Calculated band gaps of crystals that contain germanium

For 6 crystals that contain germanium, the table gives the band gaps. These are calculated values, obtained with PW91 in GPAW. The atomic positions and cell shapes come from an earlier relaxation with PBEsol. The mean atomic mass is not a result of the calculations. It follows directly from the formula of each crystal.

| crystal | mean atomic mass (u) | band gap (eV) |
|---|---|---|
| Si3GeO8 (P-4) | 23.7 | 5.58 |
| HfSi2GeO8 (I-4m2) | 36.3 | 1.55 |
| GeSnO4 (Cmmm) | 42.6 | 0.79 |
| Ti3Co3SiGe2 (P-62m) | 54.9 | 0.00 |
| Co6GeSnC2 (P4/mmm) | 56.9 | 0.00 |
| Zr2SiGeS2 (P-4m2) | 57.9 | 0.00 |

The band gap and the mean atomic mass tend to move in opposite directions: crystals with a larger band gap usually have a lower mean atomic mass. The 3 crystals that contain oxygen have a mean band gap of 2.64 eV, the others one of 0.00 eV.